Computed minimum direct gap and formation energy of crystals of space group Cm that contain oxygen

This table gives calculated values of the minimum direct gap and formation energy for 9 crystals of space group Cm that contain oxygen. All values come from LDA calculations run in VASP 6.6.1.

| crystal | minimum direct gap (eV) | formation energy (eV/atom) |
|---|---|---|
| In2Cd3SiO8 | 0.2 | -1.68 |
| Ga2Cd3SnO8 | 0.5 | -1.76 |
| Al2Cd3SiO8 | 1.2 | -2.29 |
| Sc2Cd3SiO8 | 1.3 | -2.40 |
| AlInO3 | 2.2 | -2.55 |
| La2YScO6 | 3.5 | -3.80 |
| Sc2AlGaO6 | 4.1 | -3.30 |
| Y4ZrHfSi2O14 | 4.6 | -3.71 |
| Sc4ZrHfSi2O14 | 4.6 | -3.65 |

In most cases, the crystals whose minimum direct gap is larger are those whose formation energy is lower. Sc4ZrHfSi2O14 and La2YScO6 go against this tendency. The minimum direct gap is 4.6 eV for Sc4ZrHfSi2O14 and 3.5 eV for La2YScO6, so it is larger for Sc4ZrHfSi2O14, but the formation energy of Sc4ZrHfSi2O14 is higher: -3.65 eV/atom compared with -3.80 eV/atom. Of all crystals in the table, In2Cd3SiO8 has the highest formation energy (-1.68 eV/atom), and La2YScO6 has the lowest formation energy (-3.80 eV/atom).